Given below are minimum direct gaps of 8 crystals that contain nitrogen, as calculated with optB88-vdW using SIESTA. A separate PBEsol relaxation preceded these calculations. Mean atomic masses are taken from the formulas, not from the calculations.

| crystal | structure | minimum direct gap (eV) | mean atomic mass (u) |
|---|---|---|---|
| AlIn3N4 | R3m | 0.276 | 53.4 |
| Sc3AlN4 | Pmmm | 0.318 | 27.2 |
| Sc4AlN5 | C2/m | 1.355 | 27.7 |
| TiMoN2O2 | C2/m | 1.558 | 34.0 |
| Y2GaBN4 | Pm | 1.894 | 39.3 |
| Ge3N4 | Fd-3m | 2.179 | 39.1 |
| Hf2N2O | C2/m | 2.261 | 80.2 |
| YSc2Al3N6 | Cm | 2.889 | 28.7 |

No consistent trend links the mean atomic mass to the minimum direct gap across these crystals. The largest minimum direct gap is found for YSc2Al3N6 (2.889 eV), the smallest for AlIn3N4 (0.276 eV).